This table collects bulk modulus, mean nearest-neighbour distance, band gap and Young's modulus for 9 crystals of space group Pm, all obtained from PBEsol calculations in the unnamed code.

| crystal | bulk modulus (GPa) | mean nearest-neighbour distance (Å) | band gap (eV) | Young's modulus (GPa) |
|---|---|---|---|---|
| Cr2Pd3Pt5 | 182.3 | 2.70 | 0.0 | 228 |
| Ba4Cl3F5 | 36.8 | 2.68 | 5.6 | 23 |
| Mg4TeSe2S | 46.0 | 2.54 | 1.9 | 38 |
| Zn2CdHgSe4 | 56.5 | 2.49 | 0.2 | 54 |
| HfTi2MoSi4 | 171.0 | 2.48 | 0.0 | 247 |
| Al2AsP | 79.3 | 2.40 | 1.2 | 108 |
| Si7C | 105.2 | 2.13 | 0.0 | 161 |
| Si2GeSn3N8 | 148.5 | 1.83 | 1.3 | 139 |
| Si4GeSnN8 | 198.7 | 1.76 | 2.7 | 216 |

Si4GeSnN8 has the highest bulk modulus in the table, 198.7 GPa, and Ba4Cl3F5 the lowest, 36.8 GPa. As a rule, the Young's modulus is higher for the crystals whose bulk modulus is higher.

One exception is Si4GeSnN8 against HfTi2MoSi4: Si4GeSnN8 has the higher bulk modulus (198.7 GPa against 171.0 GPa), yet its Young's modulus is lower (216 GPa against 247 GPa). Mean bulk modulus: 155.8 GPa for the 4 crystals that contain silicon, 80.2 GPa for the rest.

As a rule, PBEsol band gaps fall short of measured band gaps.